Below, the table shows the mean nearest-neighbour distance and surface energy of 12 films that contain nitrogen, as we calculate them with MACE-MPA-0 in MACE.

| crystal | crystal structure | film | mean nearest-neighbour distance (Å) | surface energy (J/m²) |
|---|---|---|---|---|
| Ti3CN2(100) | P2_1/m | 5.2 Å | 1.941 | 3.006 |
| Sc4InN5(100) | C2/m | 9.2 Å | 2.105 | 2.748 |
| TaN(10-10) | P-62m | 10.6 Å | 2.005 | 2.670 |
| TiMo3C2N2(11-20) | P-3m1 | 4.3 Å | 2.038 | 2.297 |
| Ta2N3(001) | Pnma | 8.1 Å | 1.969 | 2.146 |
| HfMoCN(11-20) | P3m1 | 9.0 Å | 2.100 | 2.056 |
| Zr3MoN4(11-20) | P-6m2 | 4.7 Å | 2.109 | 1.879 |
| MoN(10-10) | P6_3/mmc | 9.8 Å | 2.120 | 1.699 |
| Ge3N4(0001) | P6_3/m | 6.2 Å | 1.794 | 1.680 |
| ZrTiCrN3(010) | Imm2 | 6.6 Å | 2.098 | 1.317 |
| Ti2N2O(010) | Cmc2_1 | 6.1 Å | 1.827 | 1.235 |
| Sr2N(11-20) | R-3m | 5.7 Å | 2.406 | 0.605 |

For this set of crystals, knowing the mean nearest-neighbour distance tells us little about the surface energy. The mean nearest-neighbour distance ranges from 1.794 Å for Ge3N4(0001) up to 2.406 Å for Sr2N(11-20). With a mean nearest-neighbour distance of 2.105 Å for Sc4InN5(100) and 2.120 Å for MoN(10-10), the two crystals are almost equal in this respect, yet the surface energy is 2.748 J/m² for Sc4InN5(100) and 1.699 J/m² for MoN(10-10).